Each row gives the calculated shear modulus, bulk modulus and volume per atom of one of 11 crystals of 5 elements (PET-MAD-S 1.6, UPET 0.3.1).

```
crystal,shear modulus (GPa),bulk modulus (GPa),volume per atom (Å³)
TaNbVCN2 (Amm2),148.10,259,10.89
Y2ScAl2In3N8 (Pm),99.69,191,11.81
Mg4SiGe2SnN8 (P1),88.06,152,11.99
Li2TaNbN2Cl2 (P-6m2),39.75,80,13.16
TaNbW6Si6Ge2 (Fmm2),54.69,194,15.02
Na3Sc3Ag6As4P2 (P321),31.27,62,19.31
SrAl3Ge3Pb2H3 (R3),25.47,39,19.90
CdCu2SnSe2S2 (C2),21.37,62,22.84
CaMgZn2Sn2Se8 (C2),11.93,28,28.72
GaIn5Sb3AsP2 (Pm),24.83,52,29.58
KLi3Tl2I3Br3 (Cm),7.88,20,31.13
```

Of all entries, KLi3Tl2I3Br3 has the largest volume per atom, at 31.13 Å³, while TaNbVCN2 has the smallest, at 10.89 Å³. Crystals with a larger volume per atom mostly have a lower shear modulus. Compare TaNbW6Si6Ge2 and Li2TaNbN2Cl2: the volume per atom is 15.02 Å³ against 13.16 Å³, so larger for TaNbW6Si6Ge2, but the shear modulus of TaNbW6Si6Ge2, 54.69 GPa, is higher than the 39.75 GPa of Li2TaNbN2Cl2. Mean volume per atom: 11.96 Å³ for the 4 crystals that contain nitrogen, 23.79 Å³ for the rest.